### Values of mean nearest-neighbour distance, lattice parameter c, band gap and density calculated for crystals of space group P4/mmm that contain fluorine

The mean nearest-neighbour distance, lattice parameter c, band gap and density reported here for 9 crystals of space group P4/mmm that contain fluorine are calculated values. They were obtained with CP2K, using PBE+D3(BJ).

```
crystal	mean nearest-neighbour distance (Å)	c (Å)	band gap (eV)	density (g/cm³)
CuPbPF	2.2931	4.59	0.0	7.0
Cu2ClF	2.2608	4.52	0.0	5.4
Na2ClF	2.6162	5.23	5.2	2.3
Li2ClF	2.2875	4.58	6.8	2.3
BaSrF4	2.5937	6.10	6.5	4.5
CuSnPF	2.2576	4.52	0.0	5.6
CuGePF	2.2246	4.45	0.0	5.3
K2ClF	2.9719	5.95	5.1	2.1
Rb2ClF	3.1452	6.30	4.7	3.0
```

The lattice parameter c is largest for Rb2ClF (6.30 Å) and smallest for CuGePF (4.45 Å). In general, a larger lattice parameter c is accompanied by a larger mean nearest-neighbour distance. One deviation from the trend is found when BaSrF4 is compared with Na2ClF: with a larger lattice parameter c (6.10 Å against 5.23 Å), BaSrF4 nevertheless has a mean nearest-neighbour distance that is smaller (2.5937 Å against 2.6162 Å).